# Calculated minimum direct gap and electron affinity for a set of films with (11-20) faces

GPAW calculations with HSE06@PBE give the minimum direct gap and electron affinity of the 14 films with (11-20) faces listed here. The calculations use structures previously relaxed with PBE.

```
crystal          crystal structure             film  minimum direct gap (eV)  electron affinity (eV)
CdMoSnO6(11-20)               P312           10.7 Å                      3.8                   4.969
Ga2O3(11-20)                   R-3            7.6 Å                      3.6                   5.481
ZnO(11-20)                wurtzite            4.9 Å                      3.3                   4.264
Si5Sn(11-20)                  P3m1  4.0 Å, H-capped                      2.7                   2.764
LaBiS3(11-20)                 P3m1            9.2 Å                      2.7                   2.970
Zn2CdSe3(11-20)               P3m1            6.2 Å                      2.6                   3.796
CdTe(11-20)               wurtzite            9.3 Å                      2.2                   3.657
MgZnCdO3(11-20)               P3m1            9.4 Å                      2.2                   4.217
B2PN(11-20)                   P3m1            7.2 Å                      2.1                   3.398
GaInAsP(11-20)                P3m1            6.2 Å                      2.0                   4.120
GaAs(11-20)               wurtzite            8.1 Å                      2.0                   3.571
MgGeN2(11-20)                 P3m1            8.1 Å                      1.9                   3.985
AgSbTeSe(11-20)               P3m1            8.5 Å                      1.5                   4.039
GaAlSb2(11-20)                 R3m            6.6 Å                      0.8                   4.463
```

Sorting by minimum direct gap reveals no consistent pattern in the electron affinity. The mean minimum direct gap is 3.2 eV for the 4 crystals that contain oxygen and 2.1 eV for all others.